# Calculated formation energy, maximum zone-centre phonon frequency without LO shift, density and shear modulus for crystals of three elements

This table contains 9 crystals of three elements with their formation energy, maximum zone-centre phonon frequency without LO shift, density and shear modulus, calculated with PBEsol in Quantum ESPRESSO 7.5.

```
crystal   structure  formation energy (eV/atom)  max. phonon at Γ, no LO shift (cm⁻¹)  density (g/cm³)  shear modulus (GPa)
BPC2           Pmm2                       0.185                                1025.4              3.3                261.8
NbAlO4     P2_12_12                      −2.836                                 821.5              5.0                103.3
YNbO4          P2_1                      −3.195                                 769.5              5.8                 79.0
Si2SnC         Fmm2                       0.397                                 688.5              4.2                 52.2
Ti3InN4       Pm-3m                      −1.179                                 626.3              6.4                152.8
MgFeF4         Cmmm                      −2.684                                 505.7              3.8                 36.1
Mg2SiSe4     spinel                      −0.781                                 387.3              4.2                 29.4
BaMg2Sb2      P-3m1                      −0.786                                 237.2              4.5                 25.9
K4CdSb2        R-3m                      −0.402                                 221.6              2.8                  6.2
```

The data show a general tendency for maximum zone-centre phonon frequency without LO shift to increase as shear modulus increases. Ti3InN4 and YNbO4 do not follow this tendency. The shear modulus of Ti3InN4 is higher (152.8 GPa vs. 79.0 GPa), yet its maximum zone-centre phonon frequency without LO shift is lower than that of YNbO4 (626.3 cm⁻¹ vs. 769.5 cm⁻¹). Maximum zone-centre phonon frequency without LO shift ranges from 221.6 cm⁻¹ for K4CdSb2 to 1025.4 cm⁻¹ for BPC2.